## Screening crystals that contain zirconium by effective hole mass and band gap

Here we give the effective hole mass and band gap for 6 crystals that contain zirconium. These are calculated values, obtained with LAK in VASP. The structures were not relaxed with the method used for these calculations. They come from an earlier relaxation with PBE+D3(BJ). Unlike the other columns, the mean atomic mass comes from the formula alone, not from the calculations.

| crystal | structure | hole mass (mₑ) | mean atomic mass (u) | band gap (eV) |
|---|---|---|---|---|
| ZrGePb2O6 | Amm2 | 0.578 | 67.4 | 2.9 |
| ZrSn3Se4S4 | P3m1 | 0.318 | 74.3 | 0.6 |
| ZrHf2TiS8 | P2/m | 0.595 | 62.7 | 0.7 |
| ZrPtS4 | P2/m | 0.567 | 69.1 | 1.0 |
| ZrSnN2Cl2 | C2/m | 1.697 | 51.5 | 1.9 |
| ZrSn3Se8 | P-3m1 | 0.310 | 89.9 | 0.5 |

ZrSnN2Cl2 has the largest effective hole mass in the set, at 1.697 mₑ, while the smallest effective hole mass belongs to ZrSn3Se8, at 0.310 mₑ. Ordering the crystals by mean atomic mass gives exactly the reverse of the sequence obtained by ordering them by effective hole mass.